Computed density and mean nearest-neighbour distance of crystals of space group Immm that contain aluminium

Below are the density and mean nearest-neighbour distance of 7 crystals of space group Immm that contain aluminium. These were computed, not measured. We used PET-OMat-S as run in UPET. The mean atomic mass came from the formula alone, not from the calculations.

| crystal | mean atomic mass (u) | density (g/cm³) | mean nearest-neighbour distance (Å) |
|---|---|---|---|
| Ta4Al8CuPt3 | 99.3 | 10.369 | 2.761 |
| Ta4Al8Cu3Pt | 82.8 | 8.775 | 2.710 |
| Al2Os | 81.4 | 8.609 | 2.578 |
| Ba3Al2Sn2 | 100.5 | 4.588 | 3.096 |
| Al6GaIn | 43.3 | 3.953 | 2.947 |
| TiAl2 | 33.9 | 3.459 | 2.765 |
| MgAlB4 | 15.8 | 2.928 | 1.976 |

Density and mean atomic mass tended to rise together. A higher density usually came with a higher mean atomic mass. The tendency failed for Ta4Al8Cu3Pt and Ba3Al2Sn2. Ta4Al8Cu3Pt had a higher density (8.775 g/cm³ against 4.588 g/cm³). But its mean atomic mass of 82.8 u was lower than the 100.5 u of Ba3Al2Sn2. Ba3Al2Sn2 had heavier atoms than Ta4Al8Cu3Pt but a lower density. The reason was space. The volume per atom was 36.37 Å³ for Ba3Al2Sn2 and 15.68 Å³ for Ta4Al8Cu3Pt. Dividing mass by this volume put Ba3Al2Sn2 behind. Of all the crystals, Ta4Al8CuPt3 reached the highest density: 10.369 g/cm³. MgAlB4 had the lowest density: 2.928 g/cm³.